Computed maximum atomic spin moment and maximum zone-centre phonon frequency without LO shift of crystals of space group R-3 that contain oxygen

The table lists 10 crystals of space group R-3 that contain oxygen with their maximum atomic spin moment and maximum zone-centre phonon frequency without LO shift. All values were calculated with PBE in the unnamed code.

```
crystal    max. spin moment of an atom (μB)  max. phonon at Γ, no LO shift (cm⁻¹)
VMnB2O6                                3.88                                1160.2
La2ScFeO6                              3.80                                 650.1
Gd2AlGaO6                              6.80                                 702.1
HfNiO3                                 1.57                                 636.2
La2FeBiO6                              3.77                                 527.2
La2AlFeO6                              3.79                                 679.1
FeAgC2O6                               3.81                                1324.5
CrFeO3                                 3.51                                 598.8
HfCoO3                                 2.49                                 631.8
La2GaFeO6                              3.77                                 642.4
```

- The highest maximum zone-centre phonon frequency without LO shift in the table belongs to FeAgC2O6, at 1324.5 cm⁻¹. The lowest belongs to La2FeBiO6, at 527.2 cm⁻¹.
- A larger maximum atomic spin moment tends to go with a higher maximum zone-centre phonon frequency without LO shift. The rule does not hold for every pair.
- La2FeBiO6 and HfNiO3 form an exception. The maximum atomic spin moment of La2FeBiO6 is 3.77 μB, against 1.57 μB for HfNiO3. The maximum zone-centre phonon frequency without LO shift of La2FeBiO6 is 527.2 cm⁻¹, which is lower than the 636.2 cm⁻¹ of HfNiO3.
- La2FeBiO6 and FeAgC2O6 have nearly the same maximum atomic spin moment, at 3.77 μB and 3.81 μB. Their values of the maximum zone-centre phonon frequency without LO shift differ clearly, at 527.2 cm⁻¹ and 1324.5 cm⁻¹.